Computed minimum direct gaps of crystals that contain nitrogen

The minimum direct gaps shown in the table for 11 crystals that contain nitrogen are not measured but computed, using LDA as implemented in Quantum ESPRESSO 7.5. The structures used here were not relaxed with the same method but had been relaxed beforehand with r2SCAN+rVV10. Mean atomic mass is included for comparison, but it comes from the formula and not from the calculations.

| crystal | structure | minimum direct gap (eV) | mean atomic mass (u) |
|---|---|---|---|
| BN | P6_3/mmc | 3.432 | 12.4 |
| InBN2 | P-62m | 1.144 | 38.4 |
| GaB2N3 | Fmm2 | 3.476 | 22.2 |
| InB2N3 | Fmm2 | 2.914 | 29.7 |
| ScB2N3 | Fmm2 | 1.990 | 18.1 |
| GaBN2 | Aem2 | 3.287 | 27.1 |
| BN | P-6m2 | 4.291 | 12.4 |
| ReNCl4 | I4 | 1.117 | 57.0 |
| AlBN2 | P3m1 | 2.008 | 16.5 |
| Al3B4N7 | Cm | 3.353 | 15.9 |
| GaBN2 | P-62m | 2.260 | 27.1 |

BN (P-6m2) stands out with a minimum direct gap of 4.291 eV, the largest in the table, while the minimum direct gap of ReNCl4, at 1.117 eV, is the smallest. If we order the crystals by mean atomic mass, we see that those with a higher mean atomic mass mostly have a smaller minimum direct gap, though not in every case. InB2N3 and ScB2N3 run against this tendency. InB2N3 has the higher mean atomic mass (29.7 u against 18.1 u), while its minimum direct gap of 2.914 eV is larger than the 1.990 eV of ScB2N3.